# Results for films with (100) faces: surface energy, minimum direct gap, electron affinity and ionisation energy

The following table holds calculated surface energy, minimum direct gap, electron affinity and ionisation energy for 14 films with (100) faces. The calculations used PBE and were run in Quantum ESPRESSO.

```
crystal         crystal structure    film  surface energy (J/m²)  minimum direct gap (eV)  electron affinity (eV)  ionisation energy (eV)
AlPO4(100)                    I-4  10.2 Å                    1.1                      3.8                   4.533                   8.370
Na3HF2(100)                  C2/m  10.0 Å                    0.5                      3.6                   0.989                   4.507
LiGeBO4(100)                  I-4   6.8 Å                    1.4                      3.4                   3.763                   7.128
TiO2(100)                  rutile   4.6 Å                    0.6                      3.2                   4.757                   7.960
AlInO3(100)                  C2/m   6.4 Å                    0.4                      2.6                   4.211                   6.703
MgSiN2(100)                Pna2_1   5.3 Å                    1.7                      2.3                   2.526                   4.832
CaLaAlO4(100)                I4mm   5.6 Å                    1.3                      2.0                   1.936                   3.973
Sr2MgWO6(100)                I4/m   8.4 Å                    1.2                      2.0                   3.371                   5.314
Na2Ag2TeO(100)               Cmm2  16.3 Å                    0.2                      1.6                   2.654                   4.220
In5As2P3(100)               I-4m2   4.3 Å                    0.4                      1.5                   3.611                   5.161
Al2PN(100)                  P-4m2   8.9 Å                    0.9                      1.3                   4.113                   4.768
YSc4N5(100)                  C2/m   9.4 Å                    2.8                      0.7                   3.116                   3.769
Si3Pb2C5(100)                  C2   7.5 Å                    1.2                      0.5                   3.404                   3.695
AlGa2P2N(100)                Imm2   5.5 Å                    0.9                      0.4                   4.721                   5.065
```

In this table, the surface energy and the electron affinity are not related in any clear way. Averaged over the 4 crystals that contain nitrogen, the surface energy is 1.6 J/m². Over the remaining crystals it is 0.8 J/m².